### Volume per atom, minimum direct gap and density across crystals that contain germanium, computed values

The values in the table are computed ones: the volume per atom, minimum direct gap and density of 10 crystals that contain germanium, from PBEsol runs in VASP 6.6.1.

| crystal | volume per atom (Å³) | minimum direct gap (eV) | density (g/cm³) |
|---|---|---|---|
| Nb2GeO6 (R3) | 13.4 | 2.01 | 4.885 |
| Si3Ge4Sn (P-4m2) | 22.9 | 0.23 | 4.478 |
| Sr2Ge (Pnma) | 32.5 | 0.30 | 4.216 |
| TiGeO4 (F-43m) | 22.6 | 4.45 | 2.256 |
| TiGeO4 (Cmmm) | 9.9 | 1.21 | 5.143 |
| Ge2SnSe3 (Cm) | 23.5 | 0.22 | 5.892 |
| GePb4TeSe4 (R3m) | 27.9 | 0.25 | 8.003 |
| HfGe2N4 (Cc) | 11.6 | 1.57 | 7.742 |
| Cd4SiGeO8 (P2/m) | 11.2 | 0.79 | 7.175 |
| Au2GeS3 (Cc) | 21.6 | 0.34 | 7.222 |

In the density column the two ends are GePb4TeSe4 and TiGeO4 (F-43m): GePb4TeSe4 has the highest density with 8.003 g/cm³, and TiGeO4 (F-43m) the lowest density with 2.256 g/cm³. The density does not follow the minimum direct gap in any clear way across these crystals.